What follows is a table of gap between filled and empty levels and defect formation energy for 13 point defects in crystals that contain selenium, computed with PBEsol in Quantum ESPRESSO.

```
crystal      crystal structure                                                                       defect  gap between filled and empty levels (eV)  defect formation energy (eV)
Li3PSe2S2                   C2                                                 Se vacancy, cell of 31 atoms                                     1.953                         1.211
MnCdSe2                   C2/m                                          Cd-on-Mn antisite, cell of 32 atoms                                     0.141                        −0.102
Cd2SeS                   P-4m2  S-on-Se antisite, +1.5% biaxial strain in the (001) plane, cell of 32 atoms                                     0.623                        −0.129
Ga2Tl2Te3Se               Fmm2                                                 Se vacancy, cell of 31 atoms                                     0.149                         2.140
Pb2TeSe                   C2/m                            Pb-on-Te antisite (site 2 of 2), cell of 24 atoms                                     0.000                         2.166
NaPt2Se3                P6_3mc                                   Pt vacancy (4-fold site), cell of 23 atoms                                     0.140                         1.734
Se                      P3_221                                                 Se vacancy, cell of 26 atoms                                     0.000                         1.357
HgSe               zinc blende                                          Hg-on-Se antisite, cell of 32 atoms                                     0.000                         1.486
Ge4TeSe3                   R3m                                                 Te vacancy, cell of 31 atoms                                     0.154                         1.585
Zn2CdSeS2                 P3m1                          S vacancy (next to 1 Cd and 3 Zn), cell of 23 atoms                                     1.166                         3.298
Zn2SeS                     R3m                                                  S vacancy, cell of 27 atoms                                     1.671                         3.727
Cd6TeSe5                    R3                            Se-on-Cd antisite (site 3 of 4), cell of 24 atoms                                     0.699                         2.593
Mn2SeS                    R-3m                                           S-on-Se antisite, cell of 28 atoms                                     0.331                        −0.377
```

If you sort the crystals by defect formation energy, the gap between filled and empty levels jumps around without any clear trend. Of the crystals in the table, the S vacancy in Zn2SeS has the highest defect formation energy (3.727 eV) and the S-on-Se antisite in Mn2SeS the lowest defect formation energy (−0.377 eV).

We treat the defects as neutral, and the energies assume atoms are exchanged with the pure elements.